Overview of the calculated mean nearest-neighbour distance and lattice parameter c of crystals of space group R3c that contain oxygen

For 9 crystals of space group R3c that contain oxygen, the mean nearest-neighbour distance and lattice parameter c were calculated with MACE-MPA-0+D3(BJ) using MACE, and the results are given in the table.

| crystal | mean nearest-neighbour distance (Å) | c (Å) |
|---|---|---|
| SrZrO3 | 2.1787 | 14.2700 |
| ZrCdO3 | 2.1073 | 14.5507 |
| TaAgO3 | 2.0858 | 13.8344 |
| MgPbO3 | 2.0725 | 14.3830 |
| BiFeO3 | 2.0628 | 14.0087 |
| SrTiO3 | 2.0525 | 13.5690 |
| NaTaO3 | 2.0490 | 13.6647 |
| LiTaO3 | 1.9420 | 13.8403 |
| ZnGeO3 | 1.9092 | 13.1671 |

In most cases, the mean nearest-neighbour distance is larger where the lattice parameter c is larger. Counter to the trend, BiFeO3 shows a mean nearest-neighbour distance of 2.0628 Å, which is smaller than the 2.0858 Å found for TaAgO3, even though BiFeO3 has the larger lattice parameter c (14.0087 Å against 13.8344 Å). LiTaO3 and SrTiO3 likewise run counter to the trend, since for LiTaO3 a larger lattice parameter c (13.8403 Å versus 13.5690 Å) is accompanied by a smaller mean nearest-neighbour distance (1.9420 Å versus 2.0525 Å). Values of the lattice parameter c range from 13.1671 Å for ZnGeO3 to 14.5507 Å for ZrCdO3.